Using HISS in the unnamed code, the Young's modulus, density and volume per atom were calculated for 6 crystals that contain yttrium, and the results are tabulated below. Unlike the other columns, the mean atomic mass comes from the formula alone.

| crystal | Young's modulus (GPa) | density (g/cm³) | volume per atom (Å³) | mean atomic mass (u) |
|---|---|---|---|---|
| GdYSc2O6 (Pmn2_1) | 243.1 | 5.848 | 12.27 | 43 |
| Y2C (R-3m) | 109.0 | 4.558 | 23.05 | 63 |
| Y2C3N6 (C2/m) | 131.2 | 3.567 | 12.61 | 27 |
| Y3GaO (Pm-3m) | 133.1 | 5.702 | 20.53 | 70 |
| Y3AlO (Pm-3m) | 140.9 | 4.913 | 20.93 | 62 |
| Y3InO (Pm-3m) | 127.8 | 6.102 | 21.64 | 80 |

On the whole, the volume per atom falls as the Young's modulus rises. Y3AlO and Y2C3N6 run against this: Y3AlO has the higher Young's modulus (140.9 GPa against 131.2 GPa), yet its volume per atom is larger, 20.93 Å³ against 12.61 Å³. GdYSc2O6 has the highest Young's modulus (243.1 GPa), while Y2C has the lowest Young's modulus (109.0 GPa). Y2C3N6 (131.2 GPa) and Y3GaO (133.1 GPa) differ little in Young's modulus. Their volume per atom, however, is 12.61 Å³ and 20.53 Å³ respectively.